## Band gap, electron affinity, ionisation energy and surface energy: results for films that contain sulfur

For 8 films that contain sulfur, we calculated band gap, electron affinity, ionisation energy and surface energy with PBEsol in Quantum ESPRESSO 7.5. The results are in the table.

| crystal | crystal structure | film | band gap (eV) | electron affinity (eV) | ionisation energy (eV) | surface energy (J/m²) |
|---|---|---|---|---|---|---|
| AlPS4(100) | I-4 | 8.3 Å | 1.9 | 4.505 | 6.43 | 0.369 |
| Cd2SnPb2S5(11-20) | R3m | 6.0 Å | 0.3 | 4.399 | 4.71 | 0.499 |
| MgCd3Se2S2(010) | Cm | 6.3 Å | 1.9 | 3.989 | 5.87 | 0.445 |
| NaBiS2(010) | Fdd2 | 8.7 Å | 0.9 | 3.936 | 4.83 | 0.330 |
| Ag2GeS3(010) | Cmc2_1 | 3.5 Å | 1.5 | 3.887 | 5.35 | 0.270 |
| La2FeS2O2(010) | C2/m | 3.9 Å | 0.2 | 2.791 | 3.04 | 0.854 |
| BaZnSO(100) | Cmcm | 9.8 Å | 2.0 | 2.535 | 4.56 | 0.796 |
| Ca3SeS2(11-20) | P-6m2 | 8.0 Å | 2.2 | 2.436 | 4.63 | 0.827 |

The ionisation energy and the surface energy mostly run against each other: a higher ionisation energy usually means a lower surface energy. AlPS4(100) and Ag2GeS3(010) break the trend. With 6.43 eV, the ionisation energy of AlPS4(100) is higher than the 5.35 eV of Ag2GeS3(010). The surface energy of AlPS4(100) is higher, though: 0.369 J/m² against 0.270 J/m².

MgCd3Se2S2(010) and NaBiS2(010) are also an exception. MgCd3Se2S2(010) has the higher ionisation energy (5.87 eV against 4.83 eV), but its surface energy is higher: 0.445 J/m² against 0.330 J/m². The ionisation energy is highest for AlPS4(100), with 6.43 eV, and lowest for La2FeS2O2(010), with 3.04 eV.